This brief records the lattice parameter b, mean nearest-neighbour distance, density and maximum zone-centre phonon frequency without LO shift calculated for 6 crystals of space group P2_1/m. All values came from PBE calculations run in CP2K 2026.2. Volumes from PBE tend to be somewhat larger than measured ones, which makes the computed densities slightly low.

```
crystal   b (Å)  mean nearest-neighbour distance (Å)  density (g/cm³)  max. phonon at Γ, no LO shift (cm⁻¹)
HfGeO4   3.7098                               1.8756             7.43                                   830
Ge3C     3.7620                               2.1521             5.22                                   659
Si3Ge    3.8982                               2.3814             3.07                                   490
SiGe     3.9731                               2.3960             3.79                                   479
Pt2SiGe  3.6869                               2.4631            12.58                                   376
Pd2SiGe  3.5342                               2.4832             8.13                                   338
```

The density mostly fell as the lattice parameter b rose across the table. An exception appeared between SiGe and Si3Ge. The lattice parameter b was 3.9731 Å for SiGe and 3.8982 Å for Si3Ge, but the density was 3.79 g/cm³ and 3.07 g/cm³, so the density of SiGe was higher. Of all entries, Pt2SiGe gave the highest density (12.58 g/cm³) and Si3Ge the lowest (3.07 g/cm³).